**Calculated Debye temperature, heat capacity at 300 K and estimated Vickers hardness of crystals that contain carbon**

The table below contains 13 crystals that contain carbon, together with their Debye temperature, heat capacity at 300 K and estimated Vickers hardness as calculated in VASP 6.6.1 with PBEsol.

| crystal | structure | elastic Debye temperature (K) | isobaric heat capacity at 300 K (J/(K·mol of atoms)) | estimated Vickers hardness (GPa) |
|---|---|---|---|---|
| SnC | zinc blende | 470 | 18.5 | 13.24 |
| SnC | wurtzite | 476 | 18.5 | 13.61 |
| Si4Ge3C | P-43m | 511 | 20.5 | 9.85 |
| SiGe2C | P-4m2 | 520 | 20.1 | 11.42 |
| Si7C | Amm2 | 636 | 19.4 | 9.38 |
| Si3C | P-3m1 | 652 | 18.4 | 9.61 |
| Si7C | P-4m2 | 655 | 19.4 | 9.95 |
| Si7C | P-43m | 674 | 19.2 | 10.57 |
| SiGe3C4 | P-43m | 796 | 15.8 | 24.09 |
| Si3SnC4 | P-43m | 832 | 15.1 | 22.30 |
| GeSiC2 | P-4m2 | 881 | 15.1 | 25.32 |
| GeC7 | P-43m | 1422 | 10.3 | 48.47 |
| SiC7 | P-43m | 1723 | 9.3 | 51.70 |

Of all crystals listed, Si4Ge3C has the highest heat capacity at 300 K (20.5 J/(K·mol of atoms)), while SiC7 has the lowest (9.3 J/(K·mol of atoms)). The heat capacity at 300 K broadly runs against the estimated Vickers hardness: where the estimated Vickers hardness is higher, the heat capacity at 300 K is mostly lower. One exception concerns SiGe2C and Si3C. The estimated Vickers hardness is higher for SiGe2C (11.42 GPa) than for Si3C (9.61 GPa), while the heat capacity at 300 K of SiGe2C, at 20.1 J/(K·mol of atoms), is higher than that of Si3C, at 18.4 J/(K·mol of atoms).